Calculations with PBEsol in the unnamed code gave the formation energies of 17 crystals that contain silicon. The table below shows the results. Unlike the other values, the mean atomic mass follows directly from the formula.

| crystal | formation energy (eV/atom) | mean atomic mass (u) |
|---|---|---|
| Zr3HfSi4Se2S2 (I4mm) | −1.226 | 65.5 |
| Si3Ge5SnPb (P1) | 0.096 | 77.3 |
| Co3Ir2Si10 (C2/m) | −0.554 | 56.1 |
| W3Si5Ge (Fmm2) | −0.366 | 85.0 |
| WMoSi2C4 (P3m1) | 0.189 | 48.0 |
| SiGe3C2 (P6_3/mmc) | 0.836 | 45.0 |
| Ni4Pt4Si5Ge3 (Pm) | −0.576 | 85.8 |
| Si4Ge3SnPb3C5 (Pm) | 0.648 | 70.7 |
| CdCu2SiSeO3 (Cm) | −1.090 | 49.3 |
| Hf3Ti4TaSi8 (Pm) | −0.823 | 70.8 |
| Si3C2 (Cm) | 0.069 | 21.7 |
| Hf2TiTaSi4 (Pmm2) | −0.477 | 87.3 |
| Si3Ge3Sn2 (Cm) | 0.087 | 67.4 |
| Si2Ge3Pb (I-4m2) | 0.171 | 80.2 |
| V3Mn3Si2 (Pm) | −0.478 | 46.7 |
| Ti2PtIrSi4 (Pm) | −0.591 | 74.4 |
| Ni3RuSi8 (Pm-3m) | −0.469 | 41.8 |

SiGe3C2 has the highest formation energy in the table (0.836 eV/atom). The lowest belongs to Zr3HfSi4Se2S2 (−1.226 eV/atom). These crystals show no clear trend in the mean atomic mass with the formation energy. The mean formation energy is 0.435 eV/atom for the 4 crystals that contain carbon. It is −0.484 eV/atom for the rest.